The change in volume per atom, distance to the site's neighbours and substitution energy of point defects in crystals that contain boron from calculation

Listed in the table are the change in volume per atom, distance to the site's neighbours and substitution energy of 9 point defects in crystals that contain boron, computed with SevenNet-l3i5 using the SevenNet 0.13.0 code.

| crystal | crystal structure | defect | change in volume (%) | mean distance to neighbours (Å) | substitution energy (eV) |
|---|---|---|---|---|---|
| BaTiB2O6 | R-3 | Zr-doped, cell of 40 atoms | 2.34 | 2.098 | -0.882 |
| In2BAs2P | I-4m2 | Zn-doped, cell of 30 atoms | 2.28 | 2.560 | -1.911 |
| AlB3As2P2 | R3m | Se-doped, cell of 32 atoms | 0.09 | 2.171 | -0.075 |
| Nb3B2 | P4/mbm | W-doped, cell of 30 atoms | -0.60 | 2.458 | 0.699 |
| ThB2C | R-3m | N-doped, cell of 24 atoms | -0.87 | 1.567 | 1.079 |
| MoB | Cmcm | Mn-doped, cell of 28 atoms | -1.14 | 2.310 | 0.440 |
| ScTaB4 | Pmmm | Ti-doped, cell of 24 atoms | -1.78 | 2.439 | -0.167 |
| HfB2 | P6/mmm | Mo-doped, cell of 24 atoms | -1.83 | 2.486 | 1.801 |
| Ga5BP6 | P3m1 | C-doped, cell of 36 atoms | -2.93 | 2.030 | 1.877 |

The substitution energy runs against the change in volume per atom here. In most pairs of crystals, the one with the larger change in volume per atom has the lower substitution energy. Look at W-doped Nb3B2 and Ti-doped ScTaB4 to see that the rule is not strict: W-doped Nb3B2 has a larger change in volume per atom (-0.60 % against -1.78 %), but a higher substitution energy (0.699 eV against -0.167 eV). The change in volume per atom is largest for Zr-doped BaTiB2O6 (2.34 %) and smallest for C-doped Ga5BP6 (-2.93 %). The defects are taken as neutral. Their energies are given for atoms exchanged with the pure elements.